The table below lists the shear modulus, transverse speed of sound, lattice parameter a and Grüneisen parameter of 10 crystals with the fcc structure, all calculated with PET-OMAD-S in UPET.

| crystal | shear modulus (GPa) | transverse speed of sound (km/s) | a (Å) | Grüneisen parameter at 300 K |
|---|---|---|---|---|
| Re | 146.7 | 2.632 | 3.88 | 3.3 |
| Ru | 204.7 | 4.038 | 3.77 | 2.5 |
| Ir | 260.1 | 3.382 | 3.83 | 2.8 |
| Ag | 40.3 | 1.940 | 4.05 | 2.4 |
| Al | 37.2 | 3.668 | 4.01 | 1.8 |
| Cu | 51.6 | 2.354 | 3.56 | 2.1 |
| Sr | 6.4 | 1.509 | 5.92 | 1.0 |
| Rh | 177.8 | 3.745 | 3.78 | 2.4 |
| Pt | 39.4 | 1.355 | 3.91 | 2.8 |
| Fe | 197.7 | 4.584 | 3.40 | 2.6 |

Crystals with a larger lattice parameter a mostly have a lower transverse speed of sound, though the trend is not strict. Compare Al with Cu: the lattice parameter a is larger for Al (4.01 Å against 3.56 Å), while the transverse speed of sound is higher (3.668 km/s against 2.354 km/s). Ag and Al have nearly the same lattice parameter a (4.05 Å and 4.01 Å), but their values of transverse speed of sound differ clearly: 1.940 km/s against 3.668 km/s.